Calculated maximum shift of a host atom and defect formation energy for point defects in crystals that contain copper

We calculated the maximum shift of a host atom and defect formation energy of 13 point defects in crystals that contain copper. The method was PET-OMat-S. The program was UPET. The results are collected in the table below.

```
crystal     crystal structure                                                                   defect  max. shift of a host atom (Å)  defect formation energy (eV)
CoCuSn2                 P-3m1                                      Sn-on-Cu antisite, cell of 36 atoms                          0.181                         0.703
CuIr                  WC type                                         H interstitial, cell of 37 atoms                          0.052                         0.310
MgCu4Sn                 F-43m                                         N interstitial, cell of 25 atoms                          0.409                         1.952
Y2CuAuSb4               P-4m2                        Au-on-Sb antisite (site 3 of 3), cell of 32 atoms                          0.166                         0.363
CoNiCu4                  R-3m                                      Co-on-Ni antisite, cell of 24 atoms                          0.004                         0.663
CoCuSi4                  R-3m                                        Co interstitial, cell of 25 atoms                          2.328                        -0.563
Al3Cu2                  P-3m1                               Al vacancy (6-fold site), cell of 44 atoms                          0.093                         0.398
Cu7AgO4                  R-3m                               Cu vacancy (site 3 of 3), cell of 23 atoms                          0.205                         0.496
ZrHfCu2Si4               P4mm                               Si vacancy (site 3 of 3), cell of 31 atoms                          0.062                         2.021
VCu3Se4                 P-43m                                             Cu vacancy, cell of 31 atoms                          0.096                         0.662
Mg3Cu8Pd                P-4m2              Mg vacancy (next to 12 Cu, 2 Mg and 2 Pd), cell of 23 atoms                          0.180                         1.925
Al3CuIrMo3               P3m1  Cu-on-Al antisite (next to 3 Al, 3 Cu, 1 Ir and 4 Mo), cell of 32 atoms                          0.118                         0.910
Cu2O                    Pn-3m                                         O interstitial, cell of 25 atoms                          0.397                         1.190
```

Does the maximum shift of a host atom depend on the defect formation energy here? The table gives no clear sign of it. Let us start with the maximum shift of a host atom. The Co interstitial in CoCuSi4 has the largest maximum shift of a host atom in the table, at 2.328 Å. The Co-on-Ni antisite in CoNiCu4 has the smallest, at 0.004 Å. Some crystals contain cobalt. There are 3 of them. On average, their maximum shift of a host atom is 0.838 Å. For the others, the average is 0.178 Å. All defects here are neutral. Their energies assume that atoms are exchanged with the pure elements.